For 10 crystals of space group R3m that contain tellurium I computed the formation energy, density of states near the Fermi level and volume per atom with rev-vdW-DF2 in VASP, and the results are collected in the table below. The mean atomic mass column comes straight from the chemical formula rather than from the calculations.

| crystal | mean atomic mass (u) | formation energy (eV/atom) | DOS within 0.2 eV of the Fermi level (states/eV per atom) | volume per atom (Å³) |
|---|---|---|---|---|
| CdTe2C | 94.91 | 0.77 | 0.5 | 24.09 |
| ZnTe2C | 83.15 | 0.67 | 0.4 | 22.06 |
| CoPtTeS | 103.42 | −0.11 | 0.9 | 20.22 |
| Ga3SbTe6 | 109.65 | −0.15 | 0.4 | 28.20 |
| CdSnPbTe4 | 135.53 | −0.22 | 0.6 | 31.45 |
| TiCdNiTe4 | 104.20 | −0.26 | 0.8 | 24.70 |
| CaSiTe3 | 90.19 | −0.42 | 0.7 | 29.17 |
| NbTe2 | 116.04 | −0.44 | 0.9 | 26.48 |
| ScInGeTe4 | 106.12 | −0.52 | 0.3 | 29.68 |
| Sc2GeSnTe5 | 102.14 | −0.73 | 0.2 | 30.00 |

- On the whole, a larger volume per atom goes along with a lower formation energy in this set.
- This does not hold for CdSnPbTe4 and NbTe2: the volume per atom of CdSnPbTe4 is larger (31.45 Å³ compared with 26.48 Å³), but its formation energy is higher, −0.22 eV/atom against −0.44 eV/atom.
- CdTe2C and CoPtTeS also go against the trend: CdTe2C has the larger volume per atom (24.09 Å³ against 20.22 Å³), yet its formation energy is higher, at 0.77 eV/atom compared with −0.11 eV/atom for CoPtTeS.
- CdTe2C has the highest formation energy in the table at 0.77 eV/atom, while Sc2GeSnTe5 has the lowest at −0.73 eV/atom.